## Calculated work function and mean nearest-neighbour distance of films with (010) faces that contain molybdenum

Here we look at 7 films with (010) faces that contain molybdenum. Their work function and mean nearest-neighbour distance were calculated in VASP with PBE, and the table below shows the results.

| crystal | crystal structure | film | work function (eV) | mean nearest-neighbour distance (Å) |
|---|---|---|---|---|
| NbMo(010) | Cmmm | 11.5 Å | 4.48 | 2.7437 |
| Nb2ReMo(010) | – | 9 Å, Re at the surface | 4.54 | 2.7096 |
| Nb2W2MoSi(010) | – | 9 Å, Si at the surface | 4.48 | 2.6829 |
| Al2Mo(010) | Cmmm | 6.1 Å | 4.28 | 2.6653 |
| TaWMo(010) | Fmm2 | 4.6 Å | 4.56 | 2.6182 |
| W3MoSi8(010) | Immm | 11.8 Å | 4.47 | 2.5667 |
| W2MoSi6(010) | Immm | 7.9 Å | 4.49 | 2.5503 |

A plot of the mean nearest-neighbour distance against the work function would show the points scattered without a clear trend.